The table below lists the density and density of states near the Fermi level of 16 crystals of space group C2/m, calculated with PBEsol in VASP.

```
crystal     density (g/cm³)  DOS within 0.2 eV of the Fermi level (states/eV per atom)
SrZrAl8               3.295                                                      0.450
Al7Cu                 3.392                                                      0.376
Zn2Al3                4.526                                                      0.355
GeSiC2                4.652                                                      0.159
Li4NiPdAs4            4.799                                                      0.195
BiP6                  5.068                                                      0.402
MgCd2                 6.708                                                      0.280
Co2NiSe4              7.466                                                      0.641
Ga4Ni3                7.685                                                      0.460
Ag3BiSe4              7.934                                                      0.385
TiNbMo2               8.721                                                      1.086
NbVNi6                9.079                                                      0.531
Zr2V2ReW             10.781                                                      0.805
Ru3Mo5               11.053                                                      1.011
Co4NiPt2             13.611                                                      1.193
HfNbRe2              16.395                                                      0.533
```

At the top of the density range sits HfNbRe2 with 16.395 g/cm³. At the bottom is SrZrAl8 with 3.295 g/cm³. By and large, density increases along with density of states near the Fermi level across these crystals. Against the tendency, SrZrAl8 shows a higher density of states near the Fermi level than MgCd2 (0.450 states/eV per atom vs. 0.280 states/eV per atom), while its density is lower (3.295 g/cm³ vs. 6.708 g/cm³).